Each of the 14 point defects in crystals that contain oxygen in the table was calculated with HSE06 using VASP, and the columns give their maximum gap near the Fermi level and maximum atomic spin moment. The crystal structures used here had been relaxed beforehand with r2SCAN.

```
crystal    crystal structure                                      defect  max. gap near the Fermi level (eV)  max. spin moment of an atom (μB)
Mg3Al2O6                 R3m  Mg vacancy (site 2 of 3), cell of 43 atoms                                 3.2                               0.5
TaInO4                  P2/c                  Re-doped, cell of 24 atoms                                 1.9                               1.7
MgO                rock salt                Mg vacancy, cell of 31 atoms                                 6.2                               0.2
Al2SiO5                  P-1  Al vacancy (site 3 of 4), cell of 31 atoms                                 5.1                               0.5
Zr3TiO8                P-43m                                     6.25% N                                 3.7                               0.5
Sc2AlInO6                 R3                In vacancy, cell of 39 atoms                                 3.4                               0.6
CaTaAlO5                C2/c                  Hg-doped, cell of 32 atoms                                 3.4                               0.3
Ta2O5                   Pmmn                                      25% Al                                 1.0                               0.9
Y2O3                   P-3m1                                    5.56% As                                 2.4                               0.3
NiO                rock salt                  Br-doped, cell of 32 atoms                                 1.9                               1.7
Na3ClO                 Pm-3m                  Te-doped, cell of 40 atoms                                 2.8                               0.3
LuScAl2O6              P-3m1                  Cl-doped, cell of 30 atoms                                 4.9                               0.2
ZnCu2O4               I4_1/a         Cu-on-Zn antisite, cell of 28 atoms                                 1.6                               0.8
MnGeO3                   R-3                  Au-doped, cell of 40 atoms                                 2.0                               4.6
```

As a rule, though not always, a crystal with a larger maximum atomic spin moment has a smaller maximum gap near the Fermi level. The trend does not hold for the In vacancy in Sc2AlInO6 and Y2O3 with 5.56% As. With 0.6 μB, the In vacancy in Sc2AlInO6 has the larger maximum atomic spin moment (against 0.3 μB for Y2O3 with 5.56% As), but its maximum gap near the Fermi level is larger: 3.4 eV against 2.4 eV.